Calculated minimum direct gaps of crystals that contain zirconium

We calculated the minimum direct gaps for 7 crystals that contain zirconium with PBE in SIESTA, and the results are listed below. A different method, PBEsol, was used earlier to relax the crystal structures. Unlike the other columns, the mean atomic mass is not calculated from the crystal structure but from the formula alone.

| crystal | minimum direct gap (eV) | mean atomic mass (u) |
|---|---|---|
| Zr2SiGeO8 (Cmmm) | 1.167 | 34.3 |
| Ba3ZrTi2O9 (Cmm2) | 2.409 | 49.5 |
| La2Zr2O7 (Fd-3m) | 4.009 | 52.0 |
| KZr2BiO6 (P4/mmm) | 2.637 | 52.7 |
| ZrHf2Ge3N8 (P1) | 2.378 | 55.6 |
| ZrHf2O6 (P-3m1) | 3.730 | 60.5 |
| ZrHf3S8 (P-42m) | 0.806 | 73.6 |

Of all the crystals in the table, La2Zr2O7 has the largest minimum direct gap, 4.009 eV, and ZrHf3S8 has the smallest, 0.806 eV. In this table, the mean atomic mass and the minimum direct gap are not related in any clear way. For La2Zr2O7, the mean atomic mass is 52.0 u and the minimum direct gap is 4.009 eV. For KZr2BiO6, the mean atomic mass is close at 52.7 u, but the minimum direct gap is clearly different at 2.637 eV.